We computed the Young's modulus, maximum zone-centre phonon frequency without LO shift and minimum optical phonon frequency of 9 crystals that contain tantalum with PET-OMAD-S in UPET. The values are listed below. The mean atomic mass in the table is not a result of the calculations. It follows directly from the chemical formula.

| crystal | Young's modulus (GPa) | max. phonon at Γ, no LO shift (cm⁻¹) | mean atomic mass (u) | min. optical phonon at Γ (cm⁻¹) |
|---|---|---|---|---|
| TaNb3Si2C6 (P3m1) | 186.1 | 789.1 | 49.0 | 44.5 |
| TaPtSi2 (Pmn2_1) | 139.0 | 400.4 | 108.0 | 51.1 |
| TaNbWC3 (I4mm) | 373.2 | 664.2 | 82.3 | 77.3 |
| ZrHfTa2W2 (Pmma) | 130.2 | 243.7 | 166.5 | 83.0 |
| YTaO4 (P2/c) | 183.7 | 798.8 | 55.6 | 119.2 |
| TaVWP3 (Cm) | 308.8 | 444.1 | 84.8 | 123.5 |
| Ta3Nb5N8 (Pm) | 440.9 | 661.6 | 70.0 | 148.5 |
| Ti2TaC2N (P-3m1) | 423.1 | 697.7 | 52.5 | 158.7 |
| ScTaB4 (Pmmm) | 488.4 | 818.0 | 44.9 | 233.0 |

The maximum zone-centre phonon frequency without LO shift is highest for ScTaB4 (818.0 cm⁻¹) and lowest for ZrHfTa2W2 (243.7 cm⁻¹). Looking down the table, one sees that the maximum zone-centre phonon frequency without LO shift mostly runs opposite to the mean atomic mass: crystals with a higher mean atomic mass usually have a lower maximum zone-centre phonon frequency without LO shift. The trend does not hold for TaNbWC3 and Ta3Nb5N8. Although TaNbWC3 has the higher mean atomic mass of the two (82.3 u against 70.0 u), its maximum zone-centre phonon frequency without LO shift is higher than that of Ta3Nb5N8 (664.2 cm⁻¹ against 661.6 cm⁻¹). If the table is split into the 3 crystals that contain tungsten and the others, the mean maximum zone-centre phonon frequency without LO shift is 450.7 cm⁻¹ for the first group and 694.3 cm⁻¹ for the second. These calculations say nothing about whether each crystal can be made. Some of them exist only on paper so far.